The table below lists the formation energy and mean nearest-neighbour distance of 15 crystals of space group I4/mcm, calculated at the PBE level with VASP.

```
crystal  formation energy (eV/atom)  mean nearest-neighbour distance (Å)
Cd5Ge3H                        0.23                                 2.44
ZnSnSe2                       -0.03                                 2.91
Mg2Ni                         -0.18                                 2.65
Ta2Co                         -0.25                                 2.57
Mo5Si3                        -0.27                                 2.50
Ga2Pd                         -0.41                                 2.67
CaOsSe3                       -0.51                                 2.65
CaOsS3                        -0.66                                 2.50
Ti5Si3                        -0.72                                 2.55
CaMnSe3                       -0.90                                 2.63
CaOsO3                        -1.69                                 2.07
MgSnO3                        -1.74                                 2.09
LuInO3                        -2.18                                 2.14
CaTaO3                        -2.81                                 2.13
MgHfO3                        -2.89                                 2.11
```

At the top of the range for mean nearest-neighbour distance is ZnSnSe2, with 2.91 Å. At the bottom is CaOsO3, with 2.07 Å. There is a general tendency for the formation energy to be higher where the mean nearest-neighbour distance is larger. This does not hold for every pair. CaOsSe3 has the larger mean nearest-neighbour distance (2.65 Å against 2.44 Å for Cd5Ge3H), yet its formation energy is lower: -0.51 eV/atom against 0.23 eV/atom. Down one group of the periodic table, the mean nearest-neighbour distance climbs step by step: CaOsO3 2.07 Å, CaOsS3 2.50 Å, CaOsSe3 2.65 Å.